For 9 crystals of space group Cm that contain nitrogen, the band gaps were calculated in CP2K with LDA. The results are tabulated here. Before these calculations, each structure was relaxed with r2SCAN. The column of mean atomic mass comes from the chemical formula alone.

| crystal | mean atomic mass (u) | band gap (eV) |
|---|---|---|
| AlGaIn4N6 | 53.34 | 0.642 |
| ScAlGa4N6 | 36.24 | 2.367 |
| B6AsN5 | 17.48 | 0.570 |
| AlIn3N4 | 53.43 | 0.410 |
| AlGa2InAs3N | 65.00 | 0.000 |
| AlGa2InAsN3 | 49.77 | 0.000 |
| AlGa2InAs2N2 | 57.39 | 0.000 |
| Y2Sc3Al3N8 | 31.61 | 0.799 |
| Al2GaInN4 | 36.82 | 1.920 |

Averaged over the 4 crystals that contain arsenic, the band gap is 0.142 eV. Averaged over the others, it is 1.228 eV. In most cases, the band gap is smaller where the mean atomic mass is higher.

Al2GaInN4 has a higher mean atomic mass than B6AsN5 (36.82 u against 17.48 u). Its band gap is nevertheless larger: 1.920 eV against 0.570 eV. The same holds for AlIn3N4 against AlGa2InAsN3: mean atomic mass 53.43 u against 49.77 u, hence higher for AlIn3N4, while the band gap of AlIn3N4 (0.410 eV) is larger than the 0.000 eV of AlGa2InAsN3. LDA usually gives band gaps below the measured values.